This table records the volume per atom, density of states near the Fermi level and linear thermal expansion coefficient at 300 K calculated for 8 crystals of two elements. VASP was used with PBE throughout.

| crystal | volume per atom (Å³) | DOS within 0.2 eV of the Fermi level (states/eV per atom) | linear thermal expansion at 300 K (×10⁻⁶/K) |
|---|---|---|---|
| LiAl3 (Cu3Au type) | 16.3 | 0.326 | 19.44 |
| CdO (rock salt) | 13.7 | 0.045 | 14.82 |
| InRh (CsCl type) | 17.0 | 0.589 | 13.06 |
| Ir2P (antifluorite) | 14.6 | 0.306 | 8.53 |
| ScN (rock salt) | 11.5 | 0.021 | 8.43 |
| HfH2 (I4/mmm) | 8.7 | 0.180 | 6.00 |
| ZrH2 (I4/mmm) | 9.2 | 0.210 | 5.85 |
| NbH2 (fluorite) | 7.9 | 0.336 | 4.92 |

No crystal in the table had a linear thermal expansion coefficient at 300 K above that of LiAl3, which was 19.44 ×10⁻⁶/K, or below that of NbH2, which was 4.92 ×10⁻⁶/K. In most cases, a larger volume per atom went with a larger linear thermal expansion coefficient at 300 K.

The tendency did not hold for InRh and LiAl3. InRh had a volume per atom of 17.0 Å³ and a linear thermal expansion coefficient at 300 K of 13.06 ×10⁻⁶/K, while LiAl3 had 16.3 Å³ and 19.44 ×10⁻⁶/K, so the larger volume per atom came with the smaller linear thermal expansion coefficient at 300 K. A mean linear thermal expansion coefficient at 300 K of 5.59 ×10⁻⁶/K was found for the 3 crystals that contain hydrogen, compared with 12.86 ×10⁻⁶/K for the remaining ones.